Using r2SCAN in the unnamed plane-wave code, we calculated the minimum optical phonon frequency, minimum direct gap, basal-plane lattice thermal conductivity at 300 K and mean nearest-neighbour distance of 8 crystals that contain gallium, and the results are listed below.

| crystal | min. optical phonon at Γ (cm⁻¹) | minimum direct gap (eV) | basal-plane lattice thermal conductivity at 300 K (W/(m K)) | mean nearest-neighbour distance (Å) |
|---|---|---|---|---|
| Ga3AlN4 (R3m) | 107.78 | 2.62 | 148.3 | 1.9230 |
| AlGa4P5 (I-4m2) | 81.32 | 1.85 | 58.3 | 2.3628 |
| GaAl3As4 (R3m) | 57.47 | 1.70 | 54.5 | 2.4566 |
| Al3Ga2Sb5 (I-4m2) | 48.28 | 0.98 | 41.5 | 2.6660 |
| GaAgSe2 (I-42d) | 24.79 | 0.84 | 1.0 | 2.4797 |
| Al3GaInSb5 (R3m) | 32.04 | 0.47 | 22.5 | 2.6815 |
| Ga2In4As3P3 (P3m1) | 32.74 | 0.40 | 19.4 | 2.4876 |
| Al3Ga3Sb5As (P3m1) | 31.15 | 0.40 | 28.4 | 2.6076 |

In most cases, the crystals with a larger minimum direct gap show a smaller mean nearest-neighbour distance. Counterexample: Al3Ga2Sb5, minimum direct gap 0.98 eV, mean nearest-neighbour distance 2.6660 Å, against Ga2In4As3P3, minimum direct gap 0.40 eV, mean nearest-neighbour distance 2.4876 Å. The minimum direct gap is larger for Al3Ga2Sb5, the mean nearest-neighbour distance larger. The largest mean nearest-neighbour distance in the table belongs to Al3GaInSb5 (2.6815 Å). The smallest mean nearest-neighbour distance belongs to Ga3AlN4 (1.9230 Å).